Listed below are 15 crystals that contain sulfur with their band gap and formation energy. The values were calculated in SIESTA 5.4.2 at the PBEsol level.

```
crystal,structure,band gap (eV),formation energy (eV/atom)
In4Te2SeS,I-4m2,0.00,-0.382
KLiZnS2,I-4m2,2.52,-1.184
Zn2Cu4SiGeS8,C2,1.04,-0.533
KS,NiAs type,0.00,-0.515
AlGaTeS2,Cc,1.85,-0.749
Ba2Hf2S5O,I4/mmm,0.00,-2.264
Ba2SnS3,P-3m1,1.43,-1.732
BeGaAgS3,P-1,2.04,-0.585
Cd2Hg6Te6SeS,R3m,0.00,-0.209
Ti2CuS4,spinel,0.00,-1.361
Ba4Ge2Te3Se4S,Pm,0.79,-1.343
Na6ZnS4,P6_3mc,2.19,-1.131
Hf2S,P6_3/mmc,0.00,-1.156
Cd2Hg2SO3,P4/mmm,0.00,-0.659
LuS,rock salt,0.00,-2.055
```

No clear relation between the band gap and the formation energy was seen in this table. The calculated formation energy was highest for Cd2Hg6Te6SeS (-0.209 eV/atom) and lowest for Ba2Hf2S5O (-2.264 eV/atom). The 3 crystals that contain barium had a mean formation energy of -1.780 eV/atom, the others one of -0.877 eV/atom. Calculations with PBEsol usually give band gaps smaller than those measured.